Crystals that contain titanium: Poisson's ratio and volume per atom

The table lists 9 crystals that contain titanium with their Poisson's ratio and volume per atom. All values were calculated with PBE in Quantum ESPRESSO 7.5.

```
crystal                    Poisson's ratio  volume per atom (Å³)
BaTiO3 (cubic perovskite)           0.2327                  13.1
SrTiO3 (cubic perovskite)           0.2340                  12.2
CaTiO3 (cubic perovskite)           0.2518                  11.7
BaSrZrTiO6 (F-43m)                  0.2605                  13.6
TiO2 (rutile)                       0.2780                  10.7
Sc2Ti2O7 (Fd-3m)                    0.2880                  10.9
MgTiO3 (cubic perovskite)           0.2943                  11.2
TiGeO3 (cubic perovskite)           0.3012                  11.7
Cs2TiF6 (P-3m1)                     0.3200                  19.9
```

For these crystals, the volume per atom and the Poisson's ratio do not seem to be related.

Expect PBE to give slightly larger volumes than measured. This makes the densities slightly too low.